## Band gap, mean nearest-neighbour distance and surface energy in films that contain gallium, calculated values

The table holds 15 films that contain gallium. It lists their band gap, mean nearest-neighbour distance and surface energy. VASP was used to compute these with PBEsol.

```
crystal,crystal structure,film,band gap (eV),mean nearest-neighbour distance (Å),surface energy (J/m²)
GaFe3(110),Fm-3m,8.0 Å,0.00,2.4152,2.25
AlGaIn4N6(010),Cm,5.1 Å,0.32,1.9823,1.66
GaIn4As2P3(11-20),R3m,6.2 Å,0.45,2.5080,0.64
Al2Ga4Sb3As3(010),Cm,12.5 Å,0.57,2.5053,0.60
GaIn2Sb2As(11-20),P3m1,8.8 Å,0.69,2.6389,0.46
Ga6As5P(010),Cm,17.9 Å,0.79,2.4045,0.71
Ga2In3Sb2As3(11-20),R3m,8.6 Å,0.81,2.5762,0.46
Al2GaInN4(11-20),P3m1,4.8 Å,1.07,1.8788,1.86
Ga2In3As3P2(11-20),R3m,8.3 Å,1.11,2.4717,0.61
AlGaInP3(010),Imm2,7.9 Å,1.14,2.3734,0.82
ScGaN2(11-20),P3m1,10.1 Å,1.93,1.9459,1.41
AlGaS3(010),Cc,12.8 Å,2.14,2.2297,0.51
Li3Al2GaO6(100),C2/m,13.0 Å,2.46,1.8997,2.12
Ga2O3(0001),R-3c,6.7 Å,3.11,1.8663,1.02
AlGaO3(0001),R-3,17.7 Å,3.78,1.8683,1.12
```

- AlGaO3(0001) has the largest band gap in the table, at 3.78 eV. GaFe3(110) has the smallest, at 0.00 eV.
- The band gap mostly falls as the mean nearest-neighbour distance grows. A few crystals may break this pattern.
- An exception: Ga2In3Sb2As3(11-20) has a mean nearest-neighbour distance of 2.5762 Å, above the 1.9823 Å of AlGaIn4N6(010). Its band gap, 0.81 eV, is larger than the 0.32 eV of AlGaIn4N6(010).
- Among the crystals here, 3 contain oxygen. For these, the band gap averages 3.12 eV. For all others it averages 0.92 eV.